**Results for crystals of space group P2/m: calculated density and mean nearest-neighbour distance**

Calculations with PET-OMAD-S in UPET 0.3.1 provided the density and mean nearest-neighbour distance of 11 crystals of space group P2/m, which are presented in the following table. The column for mean atomic mass is derived from the chemical formulae rather than from the calculations.

```
crystal     mean atomic mass (u)  density (g/cm³)  mean nearest-neighbour distance (Å)
Cd3TeSe2                  103.80            7.193                                2.836
LaAlAu3Sn                 145.92           11.610                                2.801
CsRbCd8As6                 97.95            6.032                                2.783
Nb7V                       87.66            8.557                                2.749
LaAlAu3Si                 130.81           11.451                                2.744
NiPtRu2                   113.98           14.415                                2.633
Y6ScGaN8                   47.51            5.926                                2.336
HfInC2                     79.33           10.190                                2.306
ScAlIn2N4                  44.70            6.642                                2.179
Al2GaInN4                  36.82            6.308                                2.082
Si5C                       25.41            2.588                                2.078
```

The highest density in the table belongs to NiPtRu2, with 14.415 g/cm³. At the other end of the range lies Si5C, with 2.588 g/cm³. A positive relation between mean atomic mass and density is apparent. Crystals whose mean atomic mass is higher generally have a higher density, though not in every case. Cd3TeSe2 and HfInC2 go against this tendency. Cd3TeSe2 has the higher mean atomic mass of the two (103.80 u against 79.33 u). Yet its density is lower: 7.193 g/cm³ against 10.190 g/cm³. Of the two, Cd3TeSe2 is less dense even though its atoms are heavier. The reason is the volume per atom, 23.963 Å³ for Cd3TeSe2 and 12.928 Å³ for HfInC2.